Change in volume per atom and distance to the site's neighbours of gallium-doped crystals that contain selenium

For 8 gallium-doped crystals that contain selenium, we calculated the change in volume per atom and distance to the site's neighbours with PBEsol as implemented in the unnamed code.

| crystal | crystal structure | defect | change in volume (%) | mean distance to neighbours (Å) |
|---|---|---|---|---|
| BaSc2Se4O12 | P-1 | Ga-doped, cell of 38 atoms | 1.02 | 1.770 |
| ZnCdSeS | R3m | Ga-doped, cell of 32 atoms | 1.32 | 2.451 |
| ZnIn2Se4 | I-4 | Ga-doped, +0.75% biaxial strain in the (001) plane, cell of 35 atoms | 0.81 | 2.458 |
| Zn3Cd3TeSe5 | P3m1 | Ga-doped, cell of 48 atoms | 0.74 | 2.563 |
| ZnCdTeSe | Cm | Ga-doped, cell of 24 atoms | 1.60 | 2.643 |
| Mg5ZnSe6 | P4/mmm | Ga-doped, cell of 48 atoms | 0.39 | 2.732 |
| ThGeSe | I4/mmm | Ga-doped, cell of 30 atoms | −0.04 | 2.961 |
| MgPbTeSe | R3m | Ga-doped, cell of 28 atoms | −1.79 | 3.034 |

Of all crystals listed, Ga-doped MgPbTeSe has the largest distance to the site's neighbours (3.034 Å), while Ga-doped BaSc2Se4O12 has the smallest distance to the site's neighbours (1.770 Å). Crystals with a larger distance to the site's neighbours tend to have a smaller change in volume per atom. Ga-doped ZnCdTeSe and Ga-doped BaSc2Se4O12 run against this tendency. Ga-doped ZnCdTeSe has the larger distance to the site's neighbours of the two (2.643 Å against 1.770 Å), yet its change in volume per atom is larger (1.60 % against 1.02 %).